Density, formation energy and volume per atom of crystals of space group Cm that contain sulfur

Calculated values, PET-OMAD-S in UPET: density, formation energy and volume per atom for 13 crystals of space group Cm that contain sulfur, one row per crystal. Unlike the other columns, the mean atomic mass is not computed but read off the formula.

| crystal | density (g/cm³) | mean atomic mass (u) | formation energy (eV/atom) | volume per atom (Å³) |
|---|---|---|---|---|
| Cd6Te3Se2S | 5.7 | 103.9 | -0.460 | 30.453 |
| Zn2Be2Te3S | 5.2 | 70.5 | -0.477 | 22.635 |
| TaNbSbPS2 | 7.3 | 81.8 | -0.747 | 18.633 |
| AlGaS3 | 3.4 | 38.6 | -0.845 | 18.768 |
| Zn2Cd3HgS6 | 5.2 | 71.7 | -0.603 | 22.874 |
| MgCd3Se2S2 | 4.7 | 72.9 | -0.765 | 25.848 |
| ZnHg3S4 | 7.0 | 99.4 | -0.330 | 23.621 |
| Pb4Te2SeS | 8.4 | 149.4 | -0.267 | 29.629 |
| BiSb3Te4S2 | 6.5 | 114.9 | -0.182 | 29.496 |
| Zn2Cd3S5 | 4.7 | 62.8 | -0.699 | 22.356 |
| AlGa2InS6 | 3.9 | 47.4 | -0.745 | 19.963 |
| ZnPbS2 | 5.8 | 84.2 | -0.481 | 24.038 |
| Cd3HgS4 | 5.6 | 83.3 | -0.521 | 24.885 |

The formation energy of BiSb3Te4S2, -0.182 eV/atom, is the highest formation energy here, while that of AlGaS3, -0.845 eV/atom, is the lowest formation energy. Where the mean atomic mass is higher, the formation energy is usually higher too. The rule is not strict.

TaNbSbPS2 and Zn2Be2Te3S do not fit the trend: mean atomic mass 81.8 u against 70.5 u, yet formation energy -0.747 eV/atom against -0.477 eV/atom, so the formation energy of TaNbSbPS2 is lower. MgCd3Se2S2 and Zn2Cd3S5 likewise do not fit. I get a higher mean atomic mass for MgCd3Se2S2 (72.9 u) than for Zn2Cd3S5 (62.8 u), and still the formation energy of MgCd3Se2S2 (-0.765 eV/atom) is lower than that of Zn2Cd3S5 (-0.699 eV/atom). The 4 crystals that contain tellurium have a mean formation energy of -0.347 eV/atom, the others one of -0.637 eV/atom.